# Calculated density of states near the Fermi level and defect formation energy for point defects in crystals that contain selenium

Below are the calculated density of states near the Fermi level and defect formation energy of 7 point defects in crystals that contain selenium. The calculations used rVV10 as implemented in VASP.

| crystal | crystal structure | defect | DOS within 0.4 eV of the Fermi level (states/eV per atom) | defect formation energy (eV) |
|---|---|---|---|---|
| PdSe2 | Pa-3 | Pd-on-Se antisite, cell of 24 atoms | 0.617 | 1.5 |
| Mo4Te5Se3 | Pm | Mo-on-Se antisite (site 1 of 3), cell of 24 atoms | 0.411 | 3.6 |
| PtMo3Se8 | Pmm2 | Se vacancy (site 1 of 4), cell of 23 atoms | 0.297 | 1.2 |
| HfWSe2S2 | P3m1 | Se vacancy (next to 3 W), cell of 23 atoms | 0.290 | 3.4 |
| P8TeSe3 | P3m1 | Se vacancy (site 1 of 3), cell of 47 atoms | 0.274 | 0.2 |
| MnSb2Se4 | C2/m | Mn vacancy (site 2 of 2), cell of 27 atoms | 0.244 | 0.6 |
| Pt5Se8S2 | Cm | Pt-on-Se antisite (site 8 of 8), cell of 30 atoms | 0.201 | 0.9 |

In density of states near the Fermi level, the table spans from the Pt-on-Se antisite in Pt5Se8S2, at 0.201 states/eV per atom, up to the Pd-on-Se antisite in PdSe2, at 0.617 states/eV per atom. As a rule, though not without exceptions, the density of states near the Fermi level is higher for crystals whose defect formation energy is higher. A departure from this pattern is seen for the Pt-on-Se antisite in Pt5Se8S2 and the Se vacancy in P8TeSe3. Their defect formation energies are 0.9 eV and 0.2 eV, so the Pt-on-Se antisite in Pt5Se8S2 has the higher defect formation energy, but the densities of states near the Fermi level are 0.201 states/eV per atom and 0.274 states/eV per atom, so the density of states near the Fermi level of the Pt-on-Se antisite in Pt5Se8S2 is lower.